**Calculated minimum optical phonon frequency, mean nearest-neighbour distance, formation energy and birefringence of crystals of space group I-42m**

Below are 6 crystals of space group I-42m with their minimum optical phonon frequency, mean nearest-neighbour distance, formation energy and birefringence. All values come from r2SCAN calculations run in the unnamed plane-wave code.

```
crystal     min. optical phonon at Γ (cm⁻¹)  mean nearest-neighbour distance (Å)  formation energy (eV/atom)  birefringence, extraordinary less ordinary index
Mg2GaAuS4                             −33.4                                 2.35                     −1.0727                                            −0.150
Mg2AlAgTe4                             40.6                                 2.70                     −0.7455                                            −0.048
KMg2InS4                               87.4                                 2.54                     −1.3288                                            −0.027
Rb3NbO8                                41.8                                 1.86                     −1.5303                                            −0.001
LiMg2InS4                             108.1                                 2.45                     −1.4072                                             0.028
BaNa2SiSe4                             62.6                                 2.56                     −1.3779                                             0.053
```

Crystals with a higher formation energy mostly have a lower birefringence. Compare BaNa2SiSe4 and Rb3NbO8: the formation energy of BaNa2SiSe4 is higher (−1.3779 eV/atom against −1.5303 eV/atom), while its birefringence of 0.053 is higher than the -0.001 of Rb3NbO8. Of all entries, BaNa2SiSe4 reaches the highest birefringence with 0.053, while Mg2GaAuS4 stays at -0.150, the lowest value listed. Negative entries in the phonon table stand for imaginary frequencies. They show that the structure is not stable in this form.